Listed below are band gap and mean nearest-neighbour distance for 11 crystals of space group I4_1/amd. None of the values is measured, since all come from r2SCAN calculations in the unnamed code.

```
crystal,band gap (eV),mean nearest-neighbour distance (Å)
NbBO4,3.11,1.56
LuPO4,6.87,1.66
HfSiO4,6.00,1.71
HfGeO4,5.06,1.80
HfSnO4,3.15,1.96
Cu2PbO2,0.92,1.96
Ti2N,0.00,2.05
HfCuN2,0.00,2.13
CaSi2,0.00,2.56
ThSi2,0.00,2.65
LiAg,0.00,2.81
```

The data show a tendency for the mean nearest-neighbour distance and the band gap to move in opposite directions. A crystal with a larger mean nearest-neighbour distance mostly has a smaller band gap. HfSiO4 runs against this tendency when compared with NbBO4. Its mean nearest-neighbour distance is larger, with 1.71 Å as opposed to 1.56 Å. Its band gap, however, is larger, with 6.00 eV as opposed to 3.11 eV. LiAg shows the largest mean nearest-neighbour distance in the table, with 2.81 Å. NbBO4 lies at the other end, with 1.56 Å.